# Density and volume per atom for a set of crystals of space group P4/mmm

For 10 crystals of space group P4/mmm, the density and volume per atom were calculated with PBE, using VASP, and are given in the following table. Mean atomic masses are included for reference. They are fixed by the formula and are not calculated quantities. PBE usually gives volumes slightly larger than measured, and hence densities slightly too low.

| crystal | density (g/cm³) | mean atomic mass (u) | volume per atom (Å³) |
|---|---|---|---|
| Ca2TeSe | 4.0 | 72 | 29.7 |
| Sn5PbS6 | 5.4 | 83 | 25.4 |
| SbP | 5.4 | 76 | 23.4 |
| Y2PbF2 | 6.9 | 85 | 20.2 |
| Hf3F | 12.1 | 139 | 19.0 |
| LiP2 | 2.0 | 23 | 18.7 |
| AgB | 6.5 | 59 | 15.3 |
| TiBrF3 | 4.5 | 37 | 13.6 |
| HfB | 11.8 | 95 | 13.4 |
| MgTiF4 | 3.8 | 25 | 10.7 |

The mean atomic mass and the density tend to rise together across the table. The tendency does not hold for Sn5PbS6 and AgB. With a mean atomic mass of 83 u, Sn5PbS6 exceeds AgB (59 u), but the density of Sn5PbS6, 5.4 g/cm³, is lower than that of AgB, 6.5 g/cm³. Although the atoms of Sn5PbS6 are heavier, it is the less dense of the two, because they occupy more room: 25.4 Å³ per atom, against 15.3 Å³ for AgB. Density being mean atomic mass divided by volume per atom, this accounts for the difference completely. The highest density in the table belongs to Hf3F, with 12.1 g/cm³, and the lowest to LiP2, with 2.0 g/cm³.